This table holds Young's modulus and bulk modulus of 12 crystals that contain nitrogen, all worked out by calculation in UPET with PET-OMAD-S.

```
crystal,Young's modulus (GPa),bulk modulus (GPa)
TaNb4N5 (R-3m),400,337
ZrHf4NbC2N4 (Amm2),391,253
HfTiTaN3 (P3m1),351,281
Nb3V2CN4 (Immm),351,287
YSc6GaN8 (C2),327,193
ZrHfTi2N2 (Amm2),300,188
AlB5As3N3 (Cm),266,165
Y2InN3 (I4/mmm),255,158
MgTiAlInN4 (P3m1),178,169
Ge3Sn3N8 (R3),137,128
GaIn3SbN3 (Pm),72,66
In8As4PN3 (R3m),66,69
```

The bulk modulus ranges from 66 GPa for GaIn3SbN3 to 337 GPa for TaNb4N5. The bulk modulus and the Young's modulus broadly rise together in this table. One exception: Nb3V2CN4 has a higher bulk modulus than ZrHf4NbC2N4, 287 GPa against 253 GPa, but a lower Young's modulus, 351 GPa against 391 GPa. Among the crystals, the 3 that contain niobium average 292 GPa in bulk modulus. The others average 157 GPa.